### Calculated volume per atom, bulk modulus and band gap for crystals of space group P-3m1

Listed here are 7 crystals of space group P-3m1 together with their volume per atom, bulk modulus and band gap. The values were computed with PBE in VASP 6.6.1.

<table>
<tr><th>crystal</th><th>volume per atom (Å³)</th><th>bulk modulus (GPa)</th><th>band gap (eV)</th></tr>
<tr><td>Cs2GaAgCl6</td><td>32.0</td><td>10</td><td>2.4</td></tr>
<tr><td>Cd3TeSe2</td><td>25.3</td><td>56</td><td>0.0</td></tr>
<tr><td>CdSn2S3</td><td>23.7</td><td>60</td><td>0.3</td></tr>
<tr><td>Li2PtC2</td><td>13.6</td><td>66</td><td>0.0</td></tr>
<tr><td>AlSb2P3</td><td>20.3</td><td>83</td><td>0.0</td></tr>
<tr><td>In2O3</td><td>13.0</td><td>109</td><td>0.5</td></tr>
<tr><td>TaNbC</td><td>14.1</td><td>240</td><td>0.0</td></tr>
</table>

Among these crystals the bulk modulus is highest for TaNbC (240 GPa) and lowest for Cs2GaAgCl6 (10 GPa). The data indicate that a smaller volume per atom is usually found alongside a higher bulk modulus. Against the tendency, AlSb2P3 shows a higher bulk modulus than Li2PtC2 (83 GPa against 66 GPa) together with a larger volume per atom (20.3 Å³ against 13.6 Å³).